### The mean nearest-neighbour distance and density of crystals of space group P6_3mc

Calculations with PBEsol in GPAW 26.7.0 gave the mean nearest-neighbour distance and density of 9 crystals of space group P6_3mc. These values are collected in the table. Mean atomic mass depends only on the formula. It is not a result of the calculations.

| crystal | mean nearest-neighbour distance (Å) | density (g/cm³) | mean atomic mass (u) |
|---|---|---|---|
| ZrTiO4 | 1.832 | 2.07 | 33.8 |
| Si2GeC | 2.033 | 3.89 | 35.2 |
| LiAlPBr | 2.371 | 2.49 | 36.2 |
| ZrC | 2.176 | 5.91 | 51.6 |
| MgCd2S3 | 2.484 | 3.99 | 57.6 |
| Ga2InP3 | 2.402 | 4.34 | 57.9 |
| Ga2InAs3 | 2.494 | 5.37 | 79.8 |
| Ga2InSb3 | 2.680 | 5.62 | 103.3 |
| Hg2SeS | 2.578 | 7.78 | 128.1 |

In most pairs of crystals, the one with the higher mean atomic mass also has the larger mean nearest-neighbour distance. ZrC and LiAlPBr break the tendency. With 51.6 u, the mean atomic mass of ZrC is higher than the 36.2 u of LiAlPBr. Its mean nearest-neighbour distance, 2.176 Å, is smaller than the 2.371 Å of LiAlPBr. In the series Ga2InP3 2.402 Å, Ga2InAs3 2.494 Å, Ga2InSb3 2.680 Å, one element changes, going down a group. The mean nearest-neighbour distance rises at each step.